Here are 14 point defects in crystals that contain niobium. The columns show maximum shift of a host atom, defect formation energy and density of states near the Fermi level. These are calculated values. The method is PBEsol, and the program is VASP.

```
crystal     crystal structure                                                    defect  max. shift of a host atom (Å)  defect formation energy (eV)  DOS within 0.4 eV of the Fermi level (states/eV per atom)
ZrHfNb2O8                  Pm       O vacancy (next to 2 Nb and 1 Zr), cell of 23 atoms                          0.202                           5.1                                                       0.42
NbSiAs                 P4/nmm                              Nb vacancy, cell of 23 atoms                          0.078                           3.9                                                       0.28
Zr2Nb3CN4                  Cm                 N vacancy (site 3 of 4), cell of 29 atoms                          0.112                           2.6                                                       0.35
HfNb3N4                  Imm2                       Nb-on-Hf antisite, cell of 32 atoms                          0.020                           1.1                                                       0.29
Ti4Nb3Al9              P4/mmm         Ti-on-Nb antisite (site 1 of 2), cell of 32 atoms                          0.016                          -0.3                                                       0.65
NbVC2                   P-6m2                               V vacancy, cell of 35 atoms                          0.234                           4.6                                                       0.64
Nb3CN2                  P-6m2                               N vacancy, cell of 23 atoms                          0.024                           4.1                                                       0.36
HfTaNbN3               P2_1/m                              Nb vacancy, cell of 23 atoms                          0.214                           1.0                                                       0.28
HfTiNbN3                 I4mm                       Nb-on-Ti antisite, cell of 30 atoms                          0.077                           1.3                                                       0.35
TaNbC2                   P2/m                Nb vacancy (site 2 of 2), cell of 23 atoms                          0.070                           4.9                                                       0.31
NbCo2             cubic Laves                              Co vacancy, cell of 23 atoms                          0.058                           2.3                                                       1.52
Nb2WCN2                  P3m1                          O interstitial, cell of 25 atoms                          0.680                           3.6                                                       0.19
TiNbW2Si4                Pmm2  W vacancy (next to 6 Si, 4 Ti and 2 W), cell of 31 atoms                          0.112                           1.6                                                       0.52
Zr2HfNb3N6               Amm2                          H interstitial, cell of 25 atoms                          0.020                           0.5                                                       0.29
```

Compare the maximum shift of a host atom with the density of states near the Fermi level. No clear pattern appears.

Each defect is neutral. The energies assume that atoms go to or come from the pure elements.